# Oxygen-doped crystals that contain nitrogen and their substitution energy, density of states near the Fermi level and change in volume per atom

This table presents the substitution energy, density of states near the Fermi level and change in volume per atom of 13 oxygen-doped crystals that contain nitrogen. The values were computed with r2SCAN using VASP 6.6.1.

| crystal | crystal structure | defect | substitution energy (eV) | DOS within 0.4 eV of the Fermi level (states/eV per atom) | change in volume (%) |
|---|---|---|---|---|---|
| HfTi3N2 | Amm2 | O-doped, cell of 24 atoms | -1.462 | 0.5 | -0.06 |
| ZrHf3N4 | P4/mmm | O-doped, cell of 32 atoms | -1.163 | 0.3 | 0.05 |
| Zr3N2 | R-3c | O-doped, cell of 30 atoms | -1.963 | 0.4 | -0.06 |
| Ga6PN5 | P3m1 | O-doped, cell of 36 atoms | -0.660 | 0.1 | 1.25 |
| Hf4CN3 | R-3m | O-doped, cell of 32 atoms | -1.168 | 0.2 | 0.16 |
| ZrHf3Nb4N8 | P-6m2 | O-doped, cell of 32 atoms | -1.183 | 0.3 | 0.19 |
| ZrN | rock salt | O-doped, cell of 32 atoms | -1.462 | 0.3 | 0.17 |
| Hf3CN2 | P2/m | O-doped, cell of 24 atoms | -1.009 | 0.3 | 0.08 |
| HfTi2N3 | I4/mmm | O-doped, cell of 30 atoms | -1.428 | 0.4 | 0.17 |
| TiMoN2 | P-3m1 | O-doped, cell of 36 atoms | -1.850 | 0.3 | 0.07 |
| TaN | NiAs type | O-doped, cell of 36 atoms | -0.562 | 0.1 | 0.28 |
| TaWN2 | P-6m2 | O-doped, cell of 36 atoms | -0.299 | 0.4 | 0.81 |
| Zr6CN5 | P2/m | O-doped, cell of 24 atoms | -1.593 | 0.3 | 0.03 |

A larger change in volume per atom is usually accompanied by a higher substitution energy in this table. Not every pair follows the trend. O-doped ZrN, whose change in volume per atom is larger than that of O-doped ZrHf3N4 (0.17 % versus 0.05 %), has a substitution energy of -1.462 eV, which is lower than the -1.163 eV found for O-doped ZrHf3N4.

All defects considered are neutral, with energies given for atoms exchanged with the pure elements.